In this example we computed the mean nearest-neighbour distance and effective electron mass of 10 crystals that contain oxygen. Every calculation used PBEsol and was run in VASP.

```
crystal     structure  mean nearest-neighbour distance (Å)  electron mass (mₑ)
Ba3SrSn2O8         Cm                                 2.20               0.384
SrTaNO2          P4mm                                 2.10               0.455
Y3AlO6             Cm                                 2.01               0.442
AlInAg2O4       P-31m                                 2.00               0.380
Ta8Ag2O21        C2/m                                 1.98               1.542
MgZn4O5           R3m                                 1.97               0.170
ScAl2GaO6         R32                                 1.92               0.496
BaSeO4          F-43m                                 1.91               0.423
GdAl2GaO6          Cm                                 1.84               0.372
LaLuSi2O7          C2                                 1.75               0.511
```

The effective electron mass was largest for Ta8Ag2O21 at 1.542 mₑ and smallest for MgZn4O5 at 0.170 mₑ. We also compared the effective electron mass with the mean nearest-neighbour distance, but in this table the two showed no clear relation.